### Densities of crystals that contain caesium

The values in the table are computed ones: the densities of 9 crystals that contain caesium, from PBE runs in VASP. The mean atomic mass in the table is not a result of the calculations but follows directly from the formula.

| crystal | mean atomic mass (u) | density (g/cm³) |
|---|---|---|
| Cs2Au (P4/nmm) | 154 | 4.6 |
| CsSb6 (Pm-3m) | 123 | 3.6 |
| Cs2Mg (P6/mmm) | 97 | 2.4 |
| CsCu2 (fluorite) | 87 | 3.3 |
| CsBe (P4/mmm) | 71 | 2.8 |
| CsAl3 (Cu3Au type) | 53 | 3.2 |
| CsNa4Mg3 (Pmmm) | 37 | 1.7 |
| CsLi3P2 (R-3m) | 36 | 2.1 |
| CsH6 (P-31m) | 20 | 1.7 |

A higher density is usually found in the crystals with a higher mean atomic mass, although not in every case. An example that breaks the trend is Cs2Mg, which has a higher mean atomic mass than CsAl3 (97 u and 53 u) but a density that is lower (2.4 g/cm³ and 3.2 g/cm³). Although the atoms of Cs2Mg are heavier, Cs2Mg is the less dense of the two because they take up more room: 67.1 Å³ per atom against 27.8 Å³ for CsAl3.